This table gives the density of states near the Fermi level and change in volume per atom for 6 rhodium-doped crystals. The values come from calculations with r2SCAN, done in VASP 6.6.1.

| crystal | crystal structure | defect | DOS within 0.4 eV of the Fermi level (states/eV per atom) | change in volume (%) |
|---|---|---|---|---|
| FeCo2Si | Heusler | Rh-doped, cell of 32 atoms | 0.412 | 1.48 |
| FeCo | CsCl type | Rh-doped, cell of 32 atoms | 0.487 | 1.27 |
| Au5Sn | R32 | Rh-doped, cell of 24 atoms | 0.368 | -2.11 |
| TiN | rock salt | Rh-doped, cell of 32 atoms | 0.461 | 0.58 |
| Ba3ZnRu2O9 | P-3m1 | Rh-doped, cell of 30 atoms | 0.625 | 0.19 |
| CoSi2 | fluorite | Rh-doped, cell of 24 atoms | 0.334 | 1.14 |

The change in volume per atom does not follow the density of states near the Fermi level in any clear way in this table. The change in volume per atom ranges from -2.11 % for Rh-doped Au5Sn to 1.48 % for Rh-doped FeCo2Si. Among the crystals, 3 contain cobalt. Their mean change in volume per atom is 1.30 %, against -0.45 % for the rest.